## Calculated density of states near the Fermi level, formation energy and volume per atom of crystals that contain silicon

The density of states near the Fermi level, formation energy and volume per atom of 8 crystals that contain silicon were computed with rSCAN in GPAW 26.7.0. The table collects the results.

```
crystal     structure  DOS within 0.2 eV of the Fermi level (states/eV per atom)  formation energy (eV/atom)  volume per atom (Å³)
RuSi          WC type                                                      0.580                     −0.4472                13.281
CuSi        CsCl type                                                      0.374                      0.4304                13.311
AlCo2Si2        P-3m1                                                      0.287                     −0.4472                12.096
VSi2           P6_422                                                      0.542                     −0.4467                12.592
CoSi        CsCl type                                                      0.359                     −0.2977                10.651
CoSi      zinc blende                                                      0.465                      0.5494                16.191
MoSi2          I4/mmm                                                      0.072                     −0.4546                13.415
SiC         rock salt                                                      0.099                      0.4975                 8.168
```

We find no clear link between the formation energy and the density of states near the Fermi level here.